## Crystals of four elements: calculated density, mean nearest-neighbour distance and formation energy

This table gives density, mean nearest-neighbour distance and formation energy for 12 crystals of four elements. The values are not measured. They were calculated with PBEsol, using VASP 6.6.1. The mean atomic mass in the table is not a result of the calculations. It follows directly from the chemical formula.

```
crystal      structure  density (g/cm³)  mean nearest-neighbour distance (Å)  formation energy (eV/atom)  mean atomic mass (u)
TiCo2SnO6           R3             5.98                                 1.96                     −1.6789                 38.04
AlGa2InS6           R3             4.21                                 2.40                     −0.6856                 47.36
ZrTaV2N4          R-3m             9.08                                 2.12                     −1.3167                 53.76
Al2Ga4As3P3         P1             4.20                                 2.38                     −0.3954                 54.21
TaAl2WN4          P3m1             8.65                                 1.91                     −0.8545                 59.35
Ag2PdSnO4        I-4m2             8.29                                 2.12                     −0.5416                 63.11
AlNiCuAg          P4mm             8.21                                 2.50                     −0.1995                 64.27
AlGaSbAs            Pm             4.71                                 2.51                     −0.2031                 73.35
ZrHf2PdSi4          Pm             8.38                                 2.53                     −0.6897                 83.37
AlIn3Sb3N          R3m             5.76                                 2.33                      0.0416                 93.84
SrTiGaIr         F-43m             9.38                                 2.84                     −0.1379                 99.36
ZrTaZnPt          P4mm            13.01                                 2.78                     −0.3419                133.16
```

Of all crystals in the table, SrTiGaIr has the largest mean nearest-neighbour distance and TaAl2WN4 the smallest. The table shows a tendency for the mean nearest-neighbour distance to increase with the mean atomic mass. Some crystals do not fit this tendency. Ag2PdSnO4 and AlGa2InS6 do not follow this tendency. Ag2PdSnO4 has the higher mean atomic mass (63.11 u against 47.36 u), but its mean nearest-neighbour distance is smaller (2.12 Å against 2.40 Å).